The table below lists maximum gap near the Fermi level and defect formation energy for 8 point defects in crystals that contain strontium, all calculated with PBEsol in VASP.

| crystal | crystal structure | defect | max. gap near the Fermi level (eV) | defect formation energy (eV) |
|---|---|---|---|---|
| Sr2HfO4 | P4_2/ncm | O vacancy (site 3 of 3), cell of 27 atoms | 1.99 | 6.79 |
| Ba5SrO6 | C2/m | Ba vacancy (site 1 of 3), cell of 23 atoms | 2.63 | 6.64 |
| Sr2SnS4 | Ama2 | Sr vacancy (7-fold site), cell of 27 atoms | 1.57 | 6.04 |
| SrWO4 | I4_1/a | O vacancy, cell of 23 atoms | 2.54 | 5.52 |
| Sr2TiSnO6 | I4/m | O vacancy (6-fold site), cell of 29 atoms | 1.65 | 4.58 |
| SrLiTiH6 | F-43m | Ti vacancy, cell of 35 atoms | 0.29 | 4.50 |
| SrLi4Se2I2 | P4/mmm | Li vacancy, cell of 35 atoms | 1.17 | 2.85 |
| NaSr2ClO6 | Fm-3m | O vacancy, cell of 39 atoms | 1.04 | 1.38 |

In most cases, a crystal whose defect formation energy is higher also has a larger maximum gap near the Fermi level. Compared with the Ba vacancy in Ba5SrO6, the O vacancy in Sr2HfO4 has a higher defect formation energy, 6.79 eV against 6.64 eV. Even so, its maximum gap near the Fermi level of 1.99 eV is smaller than that of the Ba vacancy in Ba5SrO6, 2.63 eV. Neutral defects are assumed throughout, with energies for atoms exchanged with the pure elements.